The table below lists density of states near the Fermi level and substitution energy for 12 point defects in crystals that contain iridium, calculated with r2SCAN in VASP 6.6.1.

```
crystal	crystal structure	defect	DOS within 0.4 eV of the Fermi level (states/eV per atom)	substitution energy (eV)
IrSn2	fluorite	Co-doped, cell of 24 atoms	0.4	1.12
Ir3W	P6_3/mmc	Ni-doped, cell of 24 atoms	0.6	0.56
VIr	P4/mmm	Mo-doped, cell of 32 atoms	1.0	0.54
HfIr3	Cu3Au type	Ti-doped, cell of 32 atoms	0.7	0.48
Al4RhIr	P4/mmm	Ru-doped, cell of 24 atoms	0.3	0.43
PtIr7	Cmmm	Pd-doped, cell of 32 atoms	1.0	0.16
NbIr	P4/mmm	V-doped, cell of 32 atoms	0.8	0.08
AlInIr6	P4/mmm	Pd-doped, cell of 32 atoms	0.9	-0.54
TiNbIr2O8	Cmmm	F-doped, cell of 24 atoms	0.2	-0.56
CaIrO3	Cmcm	F-doped, cell of 30 atoms	0.3	-0.80
IrO2	P4_2/mnm	Be-doped, cell of 24 atoms	0.4	-2.26
Ir	fcc	Ta-doped, cell of 27 atoms	0.8	-2.68
```

Among the 3 crystals that contain oxygen, the mean density of states near the Fermi level is 0.3 states/eV per atom, compared with 0.7 states/eV per atom for the remaining ones. Knowing the substitution energy of a crystal here says little about its density of states near the Fermi level. The defects are neutral, and their energies are for atoms exchanged with the pure elements.